## Maximum atomic spin moment and gap between filled and empty levels of point defects in crystals that contain tungsten

The table below lists 7 point defects in crystals that contain tungsten. For each crystal it gives the maximum atomic spin moment and gap between filled and empty levels. All values were calculated with PBE in CP2K. Keep in mind how the structures were prepared. They were relaxed earlier with r2SCAN.

| crystal | crystal structure | defect | max. spin moment of an atom (μB) | gap between filled and empty levels (eV) |
|---|---|---|---|---|
| WSeS | – | 14.3% Bi, sheet | 0.249 | 0.00 |
| WMoO6 | P4cc | Mo vacancy, cell of 31 atoms | 0.000 | 0.00 |
| Cu2WP2Cl2 | – | P vacancy, sheet, cell of 27 atoms | 0.534 | 0.15 |
| WMoSe2S2 | – | Bi-doped, sheet, cell of 36 atoms | 0.278 | 0.10 |
| Zn6WTeN8 | Pm | 6.25% C | 0.518 | 0.22 |
| K2WO4 | C2/m | W vacancy, cell of 27 atoms | 1.575 | 2.12 |
| GaCuW2O8 | P2 | 12.5% N | 0.676 | 1.34 |

The gap between filled and empty levels and the maximum atomic spin moment tend to move together. Where the gap between filled and empty levels is larger, the maximum atomic spin moment is usually larger too. A few crystals may not follow this. Be careful with this trend. For Zn6WTeN8 with 6.25% C, the gap between filled and empty levels is 0.22 eV and the maximum atomic spin moment is 0.518 μB. For the P vacancy in Cu2WP2Cl2, the gap between filled and empty levels is 0.15 eV and the maximum atomic spin moment is 0.534 μB. Here the larger gap between filled and empty levels comes with a maximum atomic spin moment that is smaller.